We calculated the mean nearest-neighbour distance, elastic constant C44 and Young's modulus of 10 crystals of space group P3m1 that contain nickel. The method was EAM, and the program was LAMMPS.

| crystal | mean nearest-neighbour distance (Å) | C44 (GPa) | Young's modulus (GPa) |
|---|---|---|---|
| NiCuPt | 2.526 | 47.1 | 139.3 |
| CoNiPt | 2.517 | 53.8 | 157.2 |
| CoNiPt2 | 2.517 | 60.3 | 168.4 |
| FeNiPt | 2.514 | 44.5 | 130.6 |
| CoNi2Cu2Pt | 2.513 | 51.2 | 153.4 |
| Fe2Co3Ni | 2.510 | 42.7 | 132.3 |
| Co5Ni2Cu | 2.502 | 58.3 | 179.1 |
| Co6Ni5Cu | 2.500 | 58.0 | 182.9 |
| CoNiCu | 2.496 | 60.0 | 183.2 |
| Al2NiCuPt | 2.484 | 38.6 | 95.9 |

The Young's modulus and the elastic constant C44 tend to rise together. A higher Young's modulus usually comes with a higher elastic constant C44. CoNiPt2 and Co6Ni5Cu are a counterexample. With 182.9 GPa against 168.4 GPa, Co6Ni5Cu has the higher Young's modulus. But its elastic constant C44 is lower: 58.0 GPa, against 60.3 GPa for CoNiPt2. Of the crystals here, 7 contain cobalt. For them the mean Young's modulus is 165.2 GPa, against 121.9 GPa for the others. The Young's modulus ranges from 95.9 GPa for Al2NiCuPt to 183.2 GPa for CoNiCu.